**Calculated minimum direct gaps for crystals that contain caesium**

The numbers below are calculated, not measured. They give minimum direct gaps for 18 crystals that contain caesium, from HSE03 runs in VASP. All crystal structures come from an earlier relaxation with PBEsol. The mean atomic mass is not a result of the runs. It comes from the formula.

```
crystal,structure,mean atomic mass (u),minimum direct gap (eV)
CsRbHfI6,F-43m,129,2.8
CsAu2Br3,Cmcm,128,2.4
Cs2SnI6,Fm-3m,127,0.5
CsRbSnI6,F-43m,122,0.5
CsCu2I3,Cmcm,107,3.4
Cs2Pb2Br3Cl3,Pmmm,103,2.1
Cs2Pb2Br3Cl3,P4mm,103,2.1
Cs2Pb2Br3Cl3,P-4m2,103,2.2
Cs2InAgBr6,Fm-3m,97,1.0
CsLaS2,R-3m,84,3.3
Cs2PtCl6,Fm-3m,75,3.2
Cs4CuRhC4,P-3m1,75,1.4
Cs4TaGaCl12,R-3m,67,2.1
CsH,rock salt,67,2.9
CsCuS2,Cmcm,65,1.8
Cs4GaPCl12,R-3m,59,1.7
CsCu2F3,Cmcm,53,2.3
Cs2AlInH6,Fm-3m,41,1.6
```

I see no clear link between minimum direct gap and mean atomic mass in this table.